We compute the minimum direct gaps of 7 crystals that contain oxygen with r2SCAN+rVV10, using VASP, and collect the results in the table below. All calculations use structures that we first relax with LDA. We derive the mean atomic mass from each formula, independently of the calculations.

\begin{tabular}{lrrr}
\hline
crystal & structure & minimum direct gap (eV) & mean atomic mass (u) \\
\hline
HfTi3O8 & P2/m & 2.441 & 37.51 \\
NbAlO4 & P-4m2 & 2.703 & 30.65 \\
RbLiO & P6\_3/mmc & 3.306 & 36.14 \\
ZrHf2TiO8 & Amm2 & 3.315 & 52.01 \\
Li2TaSbO6 & C2/m & 3.985 & 41.26 \\
Hf2SiSnO8 & I-4m2 & 4.283 & 52.65 \\
Ba4Zr3SnO12 & Im-3m & 4.383 & 56.68 \\
\hline
\end{tabular}

A higher mean atomic mass mostly goes with a larger minimum direct gap in this set. One exception is HfTi3O8: its mean atomic mass is higher than that of NbAlO4 (37.51 u against 30.65 u), yet its minimum direct gap is smaller (2.441 eV against 2.703 eV). ZrHf2TiO8 and Hf2SiSnO8 show that a similar mean atomic mass (52.01 u, 52.65 u) does not imply a similar minimum direct gap (3.315 eV, 4.283 eV). Of all entries, Ba4Zr3SnO12 shows the largest minimum direct gap, at 4.383 eV, while HfTi3O8 shows the smallest minimum direct gap, at 2.441 eV.